Using FLEUR with WC, the densities of states near the Fermi level were calculated for 10 crystals of space group I4/mcm, and the results are collected in the table below. Before these calculations, the crystal structures were relaxed with PBEsol, which is another method. The mean atomic mass in the table is not a result of the calculations. It follows directly from the formula of each crystal.

```
crystal  DOS within 0.2 eV of the Fermi level (states/eV per atom)  mean atomic mass (u)
AgAu2                                                         0.30                167.27
Hf2Ge                                                         0.39                143.20
Hf2Si                                                         0.41                128.35
RhPb2                                                         0.52                172.44
Ni2B                                                          0.60                 42.73
RuSn2                                                         0.66                112.83
Hf2Al                                                         1.02                127.99
Co2B                                                          1.05                 42.89
Co2Cu                                                         1.10                 60.47
Co2Rh                                                         1.23                 73.59
```

On the whole, the mean atomic mass tends to be lower where the density of states near the Fermi level is higher. An exception is Co2Rh: its density of states near the Fermi level is higher than that of Ni2B (1.23 states/eV per atom against 0.60 states/eV per atom), yet its mean atomic mass is higher (73.59 u against 42.73 u). Among these crystals, the density of states near the Fermi level is highest for Co2Rh (1.23 states/eV per atom) and lowest for AgAu2 (0.30 states/eV per atom).